The table lists the mean nearest-neighbour distance and surface energy of 17 films with (110) faces. All values were calculated with EAM in LAMMPS.

| crystal | crystal structure | film | mean nearest-neighbour distance (Å) | surface energy (J/m²) |
|---|---|---|---|---|
| AlCu(110) | P4/mmm | 11.8 Å | 2.5781 | 1.4 |
| Fe2CoAu(110) | Pmmm | 6.5 Å | 2.5291 | 1.4 |
| CoCu2(110) | C2/m | 4.7 Å | 2.4508 | 2.0 |
| CoNiCu(110) | I4mm | 8.8 Å | 2.4856 | 1.8 |
| Nb(110) | bcc | 7.0 Å | 2.7962 | 2.1 |
| Zr2Cu(110) | I4/mmm | 9.0 Å | 2.7714 | 1.3 |
| TaCo2Ag(110) | Heusler | 6.4 Å | 2.5555 | 1.5 |
| FeCo(110) | CsCl type | 9.9 Å | 2.4333 | 1.8 |
| Fe4Ni3(110) | C2/m | 3.9 Å | 2.3934 | 1.8 |
| Cu(110) | fcc | 10.1 Å | 2.5177 | 1.4 |
| TaW(110) | Cmme | 7.9 Å | 2.6988 | 2.6 |
| FePt2Mo(110) | P4/mmm | 7.7 Å | 2.6414 | 2.4 |
| Fe3Co(110) | Fm-3m | 8.0 Å | 2.4386 | 1.6 |
| Ta(110) | bcc | 18.6 Å | 2.8225 | 2.0 |
| Au(110) | fcc | 13.2 Å | 2.7763 | 1.0 |
| FeNi2Pt(110) | Pmmm | 8.4 Å | 2.4755 | 2.2 |
| NiAu(110) | P4/mmm | 6.3 Å | 2.6025 | 1.3 |

Among these crystals, the surface energy of TaW(110) is highest, at 2.6 J/m². The surface energy of Au(110) is lowest, at 1.0 J/m². In this table, the surface energy says little about the mean nearest-neighbour distance. For the 3 crystals that contain gold, the surface energy averages 1.2 J/m². For the remaining crystals it averages 1.9 J/m².